Substitution energy and maximum gap near the Fermi level computed for point defects in crystals that contain titanium

Calculations with PBEsol in the unnamed plane-wave code yielded the substitution energy and maximum gap near the Fermi level of 11 point defects in crystals that contain titanium, which are listed below.

```
crystal     crystal structure                      defect  substitution energy (eV)  max. gap near the Fermi level (eV)
ZrTi2Pb3O9               P4mm  Ga-doped, cell of 30 atoms                     1.135                                 0.2
Ti2Pt2SiGe              P-4m2  Co-doped, cell of 24 atoms                     1.038                                 0.8
SrTiO3       cubic perovskite  Ir-doped, cell of 40 atoms                     7.644                                 0.9
TiZnO3                    R3c  Bi-doped, cell of 40 atoms                     7.220                                 1.5
Sr3Ti2O7               I4/mmm  Zr-doped, cell of 48 atoms                     0.007                                 1.9
BaTiO3                    R3m   H-doped, cell of 35 atoms                     3.918                                 2.0
HfTi3O8                    Cm   N-doped, cell of 36 atoms                     5.479                                 2.0
La2Ti2O7               Cmc2_1   V-doped, cell of 44 atoms                     2.209                                 2.1
TiBi2O5                Cmc2_1   S-doped, cell of 32 atoms                     2.625                                 2.5
ZrTi3O8                    Pm  Ta-doped, cell of 24 atoms                     1.307                                 3.1
TiO2                   P6_222  Yb-doped, cell of 27 atoms                     3.651                                 3.2
```

A comparison of the substitution energy with the maximum gap near the Fermi level reveals no clear trend for the crystals listed.